### Crystals with the fluorite structure: calculated density and lattice parameter a

We calculated the density and lattice parameter a of 9 crystals with the fluorite structure with RPBE in VASP 6.6.1. The results are collected in the table below. The mean atomic mass in the table is not a result of the calculations. It follows directly from the chemical formula.

| crystal | density (g/cm³) | a (Å) | mean atomic mass (u) |
|---|---|---|---|
| SrCl2 | 2.8 | 7.184 | 52.84 |
| BaF2 | 4.5 | 6.391 | 58.44 |
| MoAs2 | 6.9 | 6.174 | 81.93 |
| PbF2 | 7.2 | 6.091 | 81.73 |
| CaF2 | 2.9 | 5.614 | 26.02 |
| PbO2 | 9.7 | 5.464 | 79.73 |
| ZrO2 | 6.0 | 5.149 | 41.07 |
| HfO2 | 10.5 | 5.105 | 70.16 |
| RhO2 | 7.4 | 4.949 | 44.97 |

When the crystals are compared by lattice parameter a, those with a larger lattice parameter a mostly have a lower density. The tendency does not hold for MoAs2 and CaF2. For MoAs2, the lattice parameter a is 6.174 Å and the density is 6.9 g/cm³. For CaF2, they are 5.614 Å and 2.9 g/cm³. So MoAs2 has the larger lattice parameter a but the higher density. Likewise, PbF2 does not follow the tendency when set against ZrO2. With 6.091 Å, PbF2 has the larger lattice parameter a, while ZrO2 has 5.149 Å. The density of PbF2, however, is higher: 7.2 g/cm³, where ZrO2 has 6.0 g/cm³. Compare ZrO2 and HfO2. Their lattice parameters a are close, 5.149 Å against 5.105 Å. Their densities are not: 6.0 g/cm³ against 10.5 g/cm³.

A slightly too large volume is usual for RPBE, and it leads to a slightly too low density.